How crystals that contain tantalum compare in minimum direct gap, volume per atom and density

Calculations with r2SCAN in VASP supply the minimum direct gap, volume per atom and density of 10 crystals that contain tantalum, which the following table sets side by side. The formula alone fixes the mean atomic mass, so this column is not a computed result.

| crystal | mean atomic mass (u) | minimum direct gap (eV) | volume per atom (Å³) | density (g/cm³) |
|---|---|---|---|---|
| CsTaS3 (P6_3mc) | 82 | 0.680 | 28.8 | 4.7 |
| Ta2O5 (Pbam) | 63 | 3.467 | 17.3 | 6.1 |
| Sr3Ta2O8 (R-3m) | 58 | 4.864 | 15.8 | 6.1 |
| Ba2TaSbO6 (Fm-3m) | 67 | 2.021 | 15.4 | 7.3 |
| NaTaO3 (Fd-3m) | 50 | 3.597 | 14.1 | 5.9 |
| LiTaO3 (Cmcm) | 47 | 4.288 | 14.0 | 5.6 |
| Ta2O5 (Pmm2) | 63 | 3.137 | 12.5 | 8.4 |
| TaAsO4 (Cmmm) | 53 | 1.300 | 12.1 | 7.3 |
| Sr2TaAlO6 (Fm-3m) | 48 | 4.112 | 11.8 | 6.7 |
| TaVAl2O8 (P2) | 34 | 2.179 | 9.6 | 6.0 |

- Where the volume per atom is larger, the mean atomic mass tends to be higher too.
- Compare NaTaO3 with Ta2O5 (Pmm2). The volume per atom is larger for NaTaO3, 14.1 Å³ against 12.5 Å³, and still the mean atomic mass of NaTaO3 is lower: 50 u against 63 u.
- Compare LiTaO3 with TaAsO4 and the rule fails again. The volume per atom is larger for LiTaO3, 14.0 Å³ rather than 12.1 Å³. The mean atomic mass, however, is lower for LiTaO3: 47 u, where TaAsO4 has 53 u.
- Between TaVAl2O8, at 9.6 Å³, and CsTaS3, at 28.8 Å³, lie the volumes per atom of all the other crystals.